# The formation energy, band gap and effective hole mass of crystals that contain silicon

Listed here are 18 crystals that contain silicon with their formation energy, band gap and effective hole mass, all calculated with PBEsol using VASP.

| crystal | formation energy (eV/atom) | band gap (eV) | hole mass (mₑ) |
|---|---|---|---|
| Si8SnC3 (Cm) | 0.1482 | 0.317 | 0.3 |
| Zr3Mn3Ir3Si2Ge (Imm2) | -0.5400 | 0.477 | 0.3 |
| TiSi4C5 (P3m1) | -0.1880 | 1.029 | 0.7 |
| K2Ag2SiGeO6 (C2) | -1.5898 | 1.228 | 1.1 |
| AlAgSiTe2Se2 (C2) | -0.3349 | 1.439 | 0.3 |
| Si2SnN4 (Imma) | -0.5360 | 1.684 | 0.6 |
| MgAg2SiS4 (I-4) | -0.6673 | 1.720 | 1.1 |
| HfSi4C5 (I-4) | -0.1398 | 1.728 | 1.3 |
| Hf2SiGeO8 (P-1) | -2.8697 | 2.802 | 2.0 |
| ZrSi2GeN4O2 (P1) | -1.4947 | 3.321 | 1.5 |
| Mg3ZnSi4N8 (P1) | -1.2246 | 3.701 | 1.2 |
| Si2AsP3O14 (P1) | -2.1678 | 3.753 | 2.4 |
| Mg4SiGeO8 (F-43m) | -2.6618 | 3.885 | 2.1 |
| Sr2SiO4 (I4/mmm) | -2.9670 | 4.104 | 1.1 |
| Mg4HfSiO8 (F-43m) | -2.9647 | 4.242 | 2.7 |
| TiSi3O8 (Fmm2) | -2.9104 | 4.277 | 1.6 |
| ZrSi3O8 (P3m1) | -2.9134 | 4.641 | 1.7 |
| NaAlSi2O6 (C2/c) | -2.8564 | 5.330 | 2.6 |

Crystals with a larger effective hole mass tend to have a larger band gap as well. The tendency does not hold for Hf2SiGeO8 and Sr2SiO4. Here the crystal with the larger effective hole mass, Hf2SiGeO8 (2.0 mₑ against 1.1 mₑ), has the smaller band gap (2.802 eV against 4.104 eV). Si2AsP3O14 and TiSi3O8 likewise break the trend. The effective hole mass of Si2AsP3O14 is larger, at 2.4 mₑ compared with 1.6 mₑ, whereas its band gap is smaller: 3.753 eV against 4.277 eV for TiSi3O8. The 10 crystals that contain oxygen have a mean effective hole mass of 1.9 mₑ, against 0.7 mₑ for the rest.